The 9 crystals that contain nickel in the table below were treated with SCAN in VASP, and their calculated maximum atomic spin moment, degree of spin polarisation near the Fermi level and density of states near the Fermi level are listed. Prior to these calculations, all structures were relaxed with PBE. The column for mean atomic mass requires no calculation, since it is fixed by the formula of each crystal.

| crystal | mean atomic mass (u) | max. spin moment of an atom (μB) | degree of spin polarisation (%) | DOS within 0.2 eV of the Fermi level (states/eV per atom) |
|---|---|---|---|---|
| HfVNiSi2 (I-4m2) | 69 | 1.869 | 11 | 0.6 |
| MnFeNi6 (P4/mmm) | 58 | 3.696 | 32 | 0.4 |
| Mn3Co3Ni4 (P4mm) | 58 | 3.567 | 49 | 0.7 |
| Fe2Co3Ni3 (P-4m2) | 58 | 3.039 | 54 | 0.6 |
| InCoNi (P6_3/mmc) | 77 | 1.588 | 59 | 1.0 |
| Ni3Pd (P6_3/mmc) | 71 | 0.952 | 64 | 0.8 |
| Fe4Co3Ni (P4/mmm) | 57 | 3.047 | 66 | 0.8 |
| FeNi (P3m1) | 57 | 2.806 | 66 | 0.8 |
| Fe4Ni2Pt (R-3m) | 77 | 3.101 | 67 | 0.8 |

The density of states near the Fermi level and the degree of spin polarisation near the Fermi level broadly increase together across the table. This tendency is not without exceptions. InCoNi has a higher density of states near the Fermi level than Fe4Co3Ni (1.0 states/eV per atom against 0.8 states/eV per atom), yet its degree of spin polarisation near the Fermi level is lower (59 % against 66 %). Fe4Ni2Pt shows the highest degree of spin polarisation near the Fermi level (67 %) and HfVNiSi2 the lowest (11 %).